### Longitudinal speed of sound and transverse speed of sound in a set of crystals of three elements

The table covers 14 crystals of three elements. Its columns give the longitudinal speed of sound and transverse speed of sound, computed with PW91 in SIESTA 5.4.2. Bear in mind that the mean atomic mass is not a computed value. The formula fixes it.

| crystal | structure | longitudinal speed of sound (km/s) | mean atomic mass (u) | transverse speed of sound (km/s) |
|---|---|---|---|---|
| MgSiN2 | I-42d | 9.8 | 20.1 | 5.551 |
| ZrGeO4 | Cmmm | 7.7 | 38.0 | 4.247 |
| MgSiP2 | I-42d | 7.2 | 28.6 | 3.879 |
| LiNbO3 | R3c | 5.9 | 29.6 | 3.056 |
| YGaN2 | P-4m2 | 5.8 | 46.7 | 2.664 |
| LiNbO3 | R-3 | 5.6 | 29.6 | 3.043 |
| Ca3GeP | Pm-3m | 5.2 | 44.8 | 3.045 |
| GaAlSb2 | P3m1 | 4.3 | 85.1 | 2.454 |
| Li4Zr3Ti | I4mm | 3.9 | 43.7 | 2.184 |
| In2SbP | R3m | 3.9 | 95.6 | 2.126 |
| Cd2SeS | P3m1 | 3.8 | 84.0 | 1.652 |
| CaGa2Se4 | I-4 | 3.2 | 70.8 | 1.741 |
| AlInBi2 | Amm2 | 3.0 | 139.9 | 1.639 |
| Na3LiI4 | P-43m | 2.1 | 72.9 | 0.450 |

The longitudinal speed of sound ranges from 2.1 km/s for Na3LiI4 to 9.8 km/s for MgSiN2. Crystals with a higher longitudinal speed of sound tend to have a higher transverse speed of sound as well. The rule is not strict. YGaN2 is an exception. Its longitudinal speed of sound is higher than that of Ca3GeP (5.8 km/s against 5.2 km/s). Yet its transverse speed of sound is lower: 2.664 km/s against 3.045 km/s.